Crystals of space group Cc: maximum atomic spin moment and band gap on the k-point mesh

The following 7 crystals of space group Cc are listed with their maximum atomic spin moment and band gap on the k-point mesh, as calculated with r2SCAN in the program VASP 6.6.1. The crystal structures had been relaxed with PBE+U before these calculations. A gap below 0.1 eV counts as zero. The mean atomic mass in the table is not a result of the calculations but follows directly from the chemical formula.

```
crystal     mean atomic mass (u)  max. spin moment of an atom (μB)  gap on the k-point mesh (eV)
BaLiMnF6                      35                               3.7                           1.1
V3CdPbO9                      44                               1.0                           0.6
Sr2VAs2O9                     37                               1.1                           0.9
SrLiMnF6                      29                               3.7                           1.0
CoPt3O4                       89                               2.6                           0.0
CaLiMnF6                      24                               3.7                           0.9
Li4NiSi2O7                    18                               1.7                           1.9
```

Among these crystals, the band gap on the k-point mesh is largest for Li4NiSi2O7 and smallest for CoPt3O4, at 1.9 eV and 0.0 eV respectively. On the whole, the crystals whose mean atomic mass is higher are those whose band gap on the k-point mesh is smaller. The trend does not hold everywhere. Compared with CaLiMnF6, BaLiMnF6 has a higher mean atomic mass (35 u against 24 u), but its band gap on the k-point mesh is larger (1.1 eV against 0.9 eV). A steady rise in band gap on the k-point mesh is seen in CaLiMnF6 0.9 eV, SrLiMnF6 1.0 eV, BaLiMnF6 1.1 eV, where one element moves down its group and the rest stays unchanged. Some of the crystals considered here exist only on paper, and calculations like these do not show whether all of them can be made.